**Density of states near the Fermi level and substitution energy in a set of point defects in crystals that contain titanium**

Using VASP at the PBEsol level, I obtained the density of states near the Fermi level and substitution energy for 11 point defects in crystals that contain titanium, as tabulated below.

| crystal | crystal structure | defect | DOS within 0.4 eV of the Fermi level (states/eV per atom) | substitution energy (eV) |
|---|---|---|---|---|
| Hf2Ti2NbN5 | R3m | Ta-doped, cell of 40 atoms | 0.380 | 0.19 |
| TiTaAl6 | Cmmm | In-doped, cell of 32 atoms | 0.326 | 0.95 |
| TiVO4 | Cmmm | Cr-doped, cell of 24 atoms | 0.357 | 1.21 |
| TiNbAlC | P-6m2 | Hg-doped, cell of 32 atoms | 0.349 | 0.35 |
| TiNbSi4 | F222 | Hf-doped, cell of 36 atoms | 0.269 | 0.25 |
| Ti3Ta3Al2C4 | P-3m1 | Zr-doped, cell of 48 atoms | 0.312 | 0.12 |
| Hf2Ti5N7 | C2/m | Bi-doped, cell of 28 atoms | 0.368 | 8.26 |
| ZrTiCu2 | Cm | Li-doped, cell of 24 atoms | 1.084 | 1.02 |
| ZrTiC2 | R-3m | Sc-doped, cell of 28 atoms | 0.180 | 1.04 |
| Ti4NbN5 | C2/m | S-doped, cell of 30 atoms | 0.444 | 2.92 |
| Ti8C5 | R-3m | N-doped, cell of 52 atoms | 0.483 | -2.39 |

In these data, knowing the substitution energy of a crystal says little about its density of states near the Fermi level. The mean substitution energy is 3.79 eV for the 3 crystals that contain nitrogen and 0.32 eV for those that do not. The defects are treated as neutral, and each energy assumes that atoms are exchanged with the pure elements.